## On the density and lattice parameter a of crystals of space group P3m1 that contain selenium

For 11 crystals of space group P3m1 that contain selenium, the density and lattice parameter a were calculated with revTPSS using VASP, and the results are gathered in the following table. The mean atomic mass listed in the table is not a result of the calculations but follows directly from the chemical formula.

```
crystal	density (g/cm³)	a (Å)	mean atomic mass (u)
Hg2TeSe	7.7	4.528	152
Hg2SeS	7.5	4.311	128
MnCdTeSe	6.6	4.046	93
MnZnTeSe	6.5	3.893	82
Ni2SeS	5.6	3.657	57
Cd2TeSe	5.6	4.497	108
MgPbTeSe	5.2	4.311	110
Cd2SeS	5.1	4.273	84
MgCdSe2	4.4	4.301	74
Y2CdSe4	4.3	4.727	87
MgZnSe2	4.2	4.107	62
```

As a rough tendency, rather than a strict rule, the lattice parameter a is larger for those crystals whose mean atomic mass is higher. Hg2SeS runs against this tendency: its mean atomic mass of 128 u is higher than that of Y2CdSe4 (87 u), yet its lattice parameter a, 4.311 Å, is smaller than the 4.727 Å found for Y2CdSe4. Within this set, Y2CdSe4 has the largest lattice parameter a, at 4.727 Å, whereas Ni2SeS has the smallest lattice parameter a, at 3.657 Å.